The effective electron mass, band gap and effective hole mass in this table belong to 8 crystals of space group I-4 and result from calculations with mBJ in VASP. All calculations use geometries relaxed beforehand with PBEsol. The mean atomic mass is not a result of the calculations. It follows directly from the formula.

| crystal | electron mass (mₑ) | band gap (eV) | hole mass (mₑ) | mean atomic mass (u) |
|---|---|---|---|---|
| ZnIn2Se4 | 0.2 | 2.0 | 0.403 | 87 |
| LiZnPS4 | 1.4 | 3.6 | 1.188 | 33 |
| ZnGaInSe4 | 0.2 | 2.2 | 0.405 | 81 |
| YGaIn2N4 | 0.3 | 2.1 | 2.815 | 56 |
| LiZnPSe4 | 1.1 | 2.2 | 0.892 | 60 |
| SrCaAu4O8 | 3.5 | 2.6 | 1.442 | 75 |
| GaIn2BAs4 | 0.1 | 1.3 | 0.180 | 76 |
| LaScNb2O8 | 6.1 | 4.2 | 2.019 | 41 |

The effective electron mass ranges from 0.1 mₑ for GaIn2BAs4 up to 6.1 mₑ for LaScNb2O8. As the effective electron mass rises, the band gap tends to rise too. YGaIn2N4 does not fit this tendency: its effective electron mass is larger than that of ZnGaInSe4 (0.3 mₑ against 0.2 mₑ), yet its band gap is smaller, 2.1 eV against 2.2 eV. Averaged over the 4 crystals that contain indium, the effective electron mass comes to 0.2 mₑ. The other crystals give a mean of 3.0 mₑ.